We start with a table of 8 point defects in crystals that contain strontium. Its columns show the defect formation energy and density of states near the Fermi level, each calculated with Quantum ESPRESSO at the PBE level.

```
crystal      crystal structure                                             defect  defect formation energy (eV)  DOS within 0.4 eV of the Fermi level (states/eV per atom)
SrPtSi                   P2_13                       Si vacancy, cell of 23 atoms                           3.0                                                       0.42
BaSrNb2O6                Fm-3m                       Nb vacancy, cell of 29 atoms                           2.5                                                       0.08
SrCu2Sb2                P4/nmm  Cu-on-Sb antisite (5-fold site), cell of 30 atoms                           1.6                                                       0.25
SrHfRu2Si2                P4mm                Si-on-Ru antisite, cell of 24 atoms                           1.4                                                       0.60
Sr2AgAuP2                P-6m2                 P-on-Au antisite, cell of 24 atoms                           1.3                                                       0.17
Sr4Au3PtAs4           P6_3/mmc                   H interstitial, cell of 25 atoms                           0.5                                                       0.22
SrIr2              cubic Laves                   N interstitial, cell of 25 atoms                           0.2                                                       0.81
SrHfCu2Sb4                P4mm                   O interstitial, cell of 33 atoms                          -1.8                                                       0.35
```

Sorting the table by density of states near the Fermi level does not put the defect formation energy into any recognisable order. The highest density of states near the Fermi level in this table is that of the N interstitial in SrIr2, 0.81 states/eV per atom, while the lowest is that of the Nb vacancy in BaSrNb2O6, 0.08 states/eV per atom. The defect energies are for neutral defects, with atoms exchanged with the pure elements.